Band gap and effective hole mass of crystals that contain lithium

Collected here are 7 crystals that contain lithium together with their band gap and effective hole mass, as calculated in VASP 6.6.1 with RPBE. The crystal structures had been relaxed beforehand with a different method, PBE. Only the mean atomic mass is not a calculated result. It is obtained from the formula.

\begin{tabular}{lrrrr}
\hline
crystal & structure & band gap (eV) & hole mass (mₑ) & mean atomic mass (u) \\
\hline
LiReO4 & Fd-3m & 4.1 & 2.9 & 43 \\
NaLiNb2O6 & R3 & 3.2 & 2.7 & 31 \\
KLiNb2O6 & R3m & 1.1 & 2.2 & 33 \\
LiTaO3 & R-3c & 3.3 & 1.8 & 47 \\
Li2Be2SiS & P4mm & 0.6 & 0.5 & 15 \\
Li2Be2GeS & P4mm & 0.5 & 0.5 & 23 \\
LiTl2Bi3Se6 & C2/m & 0.5 & 0.3 & 126 \\
\hline
\end{tabular}

Among these crystals, LiTl2Bi3Se6 has the smallest effective hole mass, 0.3 mₑ, and LiReO4 the largest, 2.9 mₑ. The effective hole mass and the band gap largely go together: a larger effective hole mass usually comes with a larger band gap. NaLiNb2O6 and LiTaO3 provide a counterexample. The effective hole mass of NaLiNb2O6 is larger (2.7 mₑ against 1.8 mₑ), but the band gap of NaLiNb2O6 is smaller (3.2 eV against 3.3 eV). The mean effective hole mass is 2.4 mₑ for the 4 crystals that contain oxygen and 0.4 mₑ for those that do not.

It is worth keeping in mind that RPBE tends to give band gaps smaller than those found in measurements. Calculations like these cannot confirm that every one of these crystals is obtainable, and a number of them exist only on paper.